For each of 12 crystals that contain lithium, the density of states near the Fermi level and Fermi velocity were calculated with PBE, using FLEUR, and are entered in the table. The crystal structures used here come from relaxations done with PBEsol.

```
crystal            DOS within 0.2 eV of the Fermi level (states/eV per atom)  mean Fermi velocity (×10⁵ m/s)
LiDySe2 (R-3m)                                                         3.513                             0.2
LiNiRhBi (F-43m)                                                       0.813                             3.7
Li3Al (I4/mmm)                                                         0.397                             6.6
Li3Ag (Fm-3m)                                                          0.373                             7.6
Li3Ge (Fm-3m)                                                          0.329                             7.6
Li2GaRh (F-43m)                                                        0.327                             7.9
LiGa2Ir (Heusler)                                                      0.390                             8.1
Li3In (Fm-3m)                                                          0.393                             8.6
LiPd2Sn (Heusler)                                                      0.393                             8.8
LiAl2Cu (P-3m1)                                                        0.283                             9.3
LiAu2 (CdI2 type)                                                      0.253                            12.0
LiAg2Sn (Heusler)                                                      0.228                            12.2
```

On the whole, crystals with a higher Fermi velocity have a lower density of states near the Fermi level, though not without exception. Against the trend, Li3In has a density of states near the Fermi level of 0.393 states/eV per atom, higher than the 0.329 states/eV per atom of Li3Ge, even though its Fermi velocity of 8.6 ×10⁵ m/s is higher than the 7.6 ×10⁵ m/s of Li3Ge. Range of density of states near the Fermi level: from 0.228 states/eV per atom for LiAg2Sn up to 3.513 states/eV per atom for LiDySe2.